Values of elastic constant C44, minimum optical phonon frequency and birefringence are given for 11 crystals of space group R-3 that contain oxygen. They were obtained from PBEsol calculations run in VASP.

```json
[
  {"crystal": "La2TiPbO6", "C44 (GPa)": 32.2, "min. optical phonon at Γ (cm⁻¹)": 76.34, "birefringence, extraordinary less ordinary index": -0.087},
  {"crystal": "La2ZrPbO6", "C44 (GPa)": 38.6, "min. optical phonon at Γ (cm⁻¹)": 76.50, "birefringence, extraordinary less ordinary index": -0.117},
  {"crystal": "CaZnC2O6", "C44 (GPa)": 38.7, "min. optical phonon at Γ (cm⁻¹)": 128.69, "birefringence, extraordinary less ordinary index": -0.226},
  {"crystal": "La2HfPbO6", "C44 (GPa)": 39.4, "min. optical phonon at Γ (cm⁻¹)": 77.32, "birefringence, extraordinary less ordinary index": -0.128},
  {"crystal": "CaPbO3", "C44 (GPa)": 46.7, "min. optical phonon at Γ (cm⁻¹)": 100.58, "birefringence, extraordinary less ordinary index": -0.190},
  {"crystal": "MgSnO3", "C44 (GPa)": 71.1, "min. optical phonon at Γ (cm⁻¹)": 153.75, "birefringence, extraordinary less ordinary index": -0.092},
  {"crystal": "MgHfO3", "C44 (GPa)": 72.2, "min. optical phonon at Γ (cm⁻¹)": 128.76, "birefringence, extraordinary less ordinary index": -0.149},
  {"crystal": "Li8GeO6", "C44 (GPa)": 84.2, "min. optical phonon at Γ (cm⁻¹)": 204.57, "birefringence, extraordinary less ordinary index": 0.019},
  {"crystal": "Al2O3", "C44 (GPa)": 96.1, "min. optical phonon at Γ (cm⁻¹)": 277.31, "birefringence, extraordinary less ordinary index": -0.042},
  {"crystal": "Li2MoGeO6", "C44 (GPa)": 112.8, "min. optical phonon at Γ (cm⁻¹)": 110.98, "birefringence, extraordinary less ordinary index": -0.005},
  {"crystal": "Al6MoO12", "C44 (GPa)": 143.5, "min. optical phonon at Γ (cm⁻¹)": 200.21, "birefringence, extraordinary less ordinary index": -0.042}
]
```

Crystals with a higher elastic constant C44 tend to have a higher minimum optical phonon frequency. An exception is Li2MoGeO6: its elastic constant C44 is higher than that of MgSnO3 (112.8 GPa against 71.1 GPa), yet its minimum optical phonon frequency is lower (110.98 cm⁻¹ against 153.75 cm⁻¹).